# Calculated band gap, mean nearest-neighbour distance and surface energy of films with (001) faces

Using r2SCAN+rVV10 in the unnamed plane-wave code, the band gap, mean nearest-neighbour distance and surface energy were calculated for 12 films with (001) faces, and these values make up the table below.

\begin{tabular}{lrrrrr}
\hline
crystal & crystal structure & film & band gap (eV) & mean nearest-neighbour distance (Å) & surface energy (J/m²) \\
\hline
ZrAg(001) & P4/nmm & 13.1 Å & 0.0 & 2.879 & 2.682 \\
Cu(001) & fcc & 8.9 Å & 0.0 & 2.487 & 2.047 \\
Ga4Ni3(001) & C2/m & 9.1 Å & 0.0 & 2.368 & 1.496 \\
NiPdSiGe(001) & P2\_1/m & 18.0 Å & 0.0 & 2.344 & 1.619 \\
CdO(001) & P4\_2/mnm & 7.2 Å & 0.8 & 2.113 & 1.238 \\
NaMgF3(001) & Pnma & 10.7 Å & 6.8 & 2.010 & 0.896 \\
TiO2(001) & I4\_1/amd & 16.7 Å & 1.8 & 1.929 & 1.455 \\
BaMoO4(001) & I4\_1/a & 6.3 Å & 4.4 & 1.923 & 0.538 \\
TaInO4(001) & P2/c & 5.2 Å & 3.4 & 1.904 & 1.613 \\
MoPbO4(001) & I4\_1/a & 12.0 Å & 2.8 & 1.892 & 0.472 \\
SrGeF6(001) & Fm-3m & 12.6 Å & 6.8 & 1.864 & 0.362 \\
BeO(001) & P4\_2/mnm & 12.1 Å & 6.1 & 1.586 & 2.175 \\
\hline
\end{tabular}

There is a tendency in the table for a larger band gap to go together with a smaller mean nearest-neighbour distance, even if not every crystal fits it. One exception can be seen when comparing NaMgF3(001) with MoPbO4(001). Although NaMgF3(001) has the larger band gap (6.8 eV against 2.8 eV), its mean nearest-neighbour distance of 2.010 Å is larger than that of MoPbO4(001), which is 1.892 Å.